## Calculated volume per atom and density of crystals of space group I4/mcm

Scope: 8 crystals of space group I4/mcm. Quantities: volume per atom and density. Method: PBEsol, run in the unnamed code. The mean atomic mass is not a calculated result. It follows from the chemical formula.

| crystal | volume per atom (Å³) | density (g/cm³) | mean atomic mass (u) |
|---|---|---|---|
| Ru2Si | 12.95 | 9.8 | 76.7 |
| Tl5Te3 | 30.65 | 9.5 | 175.6 |
| Al2Au | 17.20 | 8.1 | 83.6 |
| SrHfO3 | 13.50 | 7.7 | 62.8 |
| TlGaTe2 | 29.49 | 7.5 | 132.3 |
| VN2 | 7.43 | 5.9 | 26.3 |
| SrZrO3 | 13.70 | 5.5 | 45.4 |
| SrTiO3 | 11.76 | 5.2 | 36.7 |

Crystals with a higher mean atomic mass mostly have a higher density as well. One exception is TlGaTe2 against Ru2Si: TlGaTe2 has the higher mean atomic mass (132.3 u against 76.7 u), yet its density is lower (7.5 g/cm³ against 9.8 g/cm³). The heavier atoms of TlGaTe2 would raise its density. Its volume per atom of 29.49 Å³, against 12.95 Å³ for Ru2Si, lowers it by more. Density being mean atomic mass divided by volume per atom, TlGaTe2 ends up the less dense crystal. For SrTiO3 5.2 g/cm³, SrZrO3 5.5 g/cm³, SrHfO3 7.7 g/cm³, where one element moves down its group, each step raises the density.